Here we present electronic permittivity and mean nearest-neighbour distance for 12 crystals that contain nitrogen, all calculated with r2SCAN in the unnamed code.

```
crystal             electronic relative permittivity  mean nearest-neighbour distance (Å)
YSc3GaN5 (R3m)                                 9.196                                2.248
Th2SeN2 (I4/mmm)                               7.752                                2.558
AlGa2AsN2 (C222_1)                             7.726                                2.034
YGa2N3 (P3m1)                                  6.480                                1.992
Sc3AlIn2N6 (P31m)                              6.034                                2.022
GaN (wurtzite)                                 5.423                                1.946
Si5GeN8 (R-3m)                                 5.125                                1.813
ScAl2GaN4 (Pm)                                 5.113                                1.916
Al5Ga3N8 (Pm)                                  4.615                                1.898
Al5B3N8 (Pm)                                   4.514                                1.688
Si5SnN8 (Pm)                                   4.290                                1.748
Ca3LiMgB3N6 (R-3m)                             4.161                                1.720
```

The mean nearest-neighbour distance is largest for Th2SeN2 (2.558 Å) and smallest for Al5B3N8 (1.688 Å). Crystals with a larger mean nearest-neighbour distance tend to have a higher electronic permittivity as well. An exception appears for Th2SeN2 and YSc3GaN5, where Th2SeN2 has the larger mean nearest-neighbour distance (2.558 Å against 2.248 Å) but a lower electronic permittivity (7.752 against 9.196).